**Results for films with (11-20) faces: electron affinity, ionisation energy and band gap**

For 9 films with (11-20) faces, the electron affinity, ionisation energy and band gap were calculated with PBEsol using SIESTA. The results are collected in the following table.

| crystal | crystal structure | film | electron affinity (eV) | ionisation energy (eV) | band gap (eV) |
|---|---|---|---|---|---|
| SrCuSb(11-20) | P6_3/mmc | 8.9 Å | 2.6 | 3.53 | 0.9 |
| SiGe3(11-20) | P3m1 | 5.9 Å, H-capped | 2.9 | 4.95 | 2.1 |
| MgZnCdO3(11-20) | P3m1 | 6.2 Å | 4.1 | 5.17 | 1.1 |
| HgZnTe2(11-20) | P3m1 | 9.0 Å | 3.6 | 5.24 | 1.7 |
| In4As2PN(11-20) | R3m | 4.1 Å | 3.6 | 5.28 | 1.7 |
| GaBN2(11-20) | R3m | 5.8 Å | 3.2 | 5.37 | 2.2 |
| YTeF(11-20) | R-3m | 4.1 Å | 3.7 | 5.56 | 1.8 |
| ZnCdO2(11-20) | R3m | 8.4 Å | 4.7 | 5.59 | 0.9 |
| CuAgBrCl(11-20) | P3m1 | 6.0 Å | 4.0 | 5.75 | 1.8 |

Crystals with a higher ionisation energy tend to have a larger electron affinity as well, although the relation is not strict. The trend does not hold for all pairs. The ionisation energy of GaBN2(11-20) is higher than that of MgZnCdO3(11-20) (5.37 eV against 5.17 eV), but its electron affinity is smaller (3.2 eV against 4.1 eV). Among the entries, ZnCdO2(11-20) has the largest electron affinity, at 4.7 eV, and SrCuSb(11-20) has the smallest electron affinity, at 2.6 eV. With an ionisation energy of 5.56 eV, YTeF(11-20) is nearly matched by ZnCdO2(11-20) (5.59 eV) in this respect, yet the electron affinity differs markedly, being 3.7 eV for YTeF(11-20) and 4.7 eV for ZnCdO2(11-20).